**Results for crystals that contain copper: elastic constant C33 and Poisson's ratio**

For 16 crystals that contain copper, elastic constant C33 and Poisson's ratio were calculated with PBEsol in the unnamed plane-wave code and are tabulated below.

```
crystal,structure,C33 (GPa),Poisson's ratio
ScCuTe2,I-42d,56.2,0.4408
NbCu2Pt,P4/mmm,191.7,0.4398
LaCuO2,P6_3/mmc,206.8,0.3878
Ti2Al2Cu2PdPt,P-4m2,187.4,0.3769
CuPdSn,I4/mmm,177.1,0.3697
CuGeAsTe,R3m,108.4,0.3673
AlCoCu2,P4mm,209.6,0.3587
CuAgRhIr,P3m1,328.1,0.3306
Ta2AlCu,P4/mmm,246.9,0.3251
LiCu2,CdI2 type,177.0,0.3238
CoCuSn2,P-3m1,192.3,0.3176
In3NiCu,P3m1,212.7,0.3099
In2Ni3Cu,P-6m2,219.4,0.3084
BaCu2S2,I4/mmm,126.2,0.3035
ThCu2Si2,P4/nmm,192.9,0.2873
ScInCu,P6_3/mmc,105.2,0.2834
```

ScCuTe2 shows the highest Poisson's ratio here (0.4408), while ScInCu shows the lowest (0.2834). The elastic constant C33 and the Poisson's ratio show no clear relation in this table. The 3 crystals that contain indium have a mean Poisson's ratio of 0.3006, the others one of 0.3561.